# Table of minimum direct gap and effective hole mass for crystals that contain boron

The minimum direct gap and effective hole mass given here for 6 crystals that contain boron are calculated values (rMS-RPBEl, VASP 6.6.1).

| crystal | structure | minimum direct gap (eV) | hole mass (mₑ) |
|---|---|---|---|
| AlBN2 | P3m1 | 5.19 | 0.8 |
| GaBN2 | P3m1 | 3.39 | 0.7 |
| ScBN2 | P3m1 | 2.43 | 1.2 |
| Ga2BP3 | Imm2 | 1.47 | 0.3 |
| In2BP3 | Imm2 | 0.88 | 0.2 |
| InBN2 | P3m1 | 0.80 | 0.3 |

Crystals with a larger effective hole mass tend to have a larger minimum direct gap, although not without exception. Although the effective hole mass of ScBN2 (1.2 mₑ) is larger than that of AlBN2 (0.8 mₑ), the minimum direct gap of ScBN2 (2.43 eV) is smaller than that of AlBN2 (5.19 eV). For AlBN2 0.8 mₑ, GaBN2 0.7 mₑ, InBN2 0.3 mₑ, the effective hole mass becomes smaller with each step down the group of the exchanged element.